Below are 11 crystals that contain scandium with their volume per atom, minimum direct gap and basal-plane phonon-limited electron mobility at 300 K. The values come from calculations with r2SCAN, run in VASP. For the mobility, the bands were fitted to HSE06 in VASP, and the electron–phonon couplings come from a GGA in Quantum ESPRESSO.

```
crystal    structure  volume per atom (Å³)  minimum direct gap (eV)  basal-plane phonon-limited electron mobility at 300 K (cm²/(V s))
Sc2AlGaN4       P3m1                  12.7                      3.2                                                                624
Sc3InN4       P4/mmm                  11.8                      0.7                                                                560
Sc2AlInN4       P3m1                  13.7                      2.1                                                                539
Sc3GaN4         R-3m                  10.9                      2.0                                                                471
YScIn2N4         R3m                  12.9                      1.8                                                                215
ScN         P6_3/mmc                  13.5                      1.6                                                                196
ScAuO2          R-3m                  13.9                      2.3                                                                146
ScAl3N4         P3m1                  11.4                      3.4                                                                 64
ScAuS2          R-3m                  22.8                      2.2                                                                 53
NaScS2          R-3m                  20.1                      2.8                                                                 42
KScS2           R-3m                  23.1                      2.9                                                                 35
```

Most pairs of crystals follow one pattern. The one with the higher basal-plane phonon-limited electron mobility at 300 K has the smaller volume per atom. An exception is Sc2AlInN4. It has a higher basal-plane phonon-limited electron mobility at 300 K than ScAl3N4 (539 cm²/(V s) and 64 cm²/(V s)), yet a larger volume per atom (13.7 Å³ and 11.4 Å³). The table can be split by whether the crystals contain nitrogen. The 7 that do have a mean basal-plane phonon-limited electron mobility at 300 K of 381 cm²/(V s). The others have a mean of 69 cm²/(V s).